What follows is a table of 10 crystals of space group C2/m. For each, the Debye temperature, Young's modulus, band gap and mean nearest-neighbour distance come from calculations with PBEsol, carried out in the unnamed plane-wave code.

```
crystal,elastic Debye temperature (K),Young's modulus (GPa),band gap (eV),mean nearest-neighbour distance (Å)
In2ICl,135,22.2,1.0,3.009
CdPb5S6,221,73.3,0.7,2.814
Lu2Sn2O7,312,99.7,2.5,1.995
Ca2Mg4TeS5,439,103.2,1.6,2.659
MgSb2O6,423,121.9,1.4,1.943
Y2Ge2O7,439,125.7,4.0,1.842
ThZr2O6,403,149.1,4.4,2.061
SrTaNO2,523,277.5,1.1,2.118
Nb3WO8,585,294.4,0.0,1.998
W3Mo5N8,698,613.6,0.0,2.150
```

There is a general tendency in the table for a higher Debye temperature to go along with a higher Young's modulus. The tendency does not hold everywhere. Compared with ThZr2O6, Ca2Mg4TeS5 has a higher Debye temperature (439 K against 403 K) but a lower Young's modulus (103.2 GPa against 149.1 GPa). The Young's modulus ranges from 22.2 GPa for In2ICl up to 613.6 GPa for W3Mo5N8. It is well known that PBEsol tends to give band gaps below the measured values.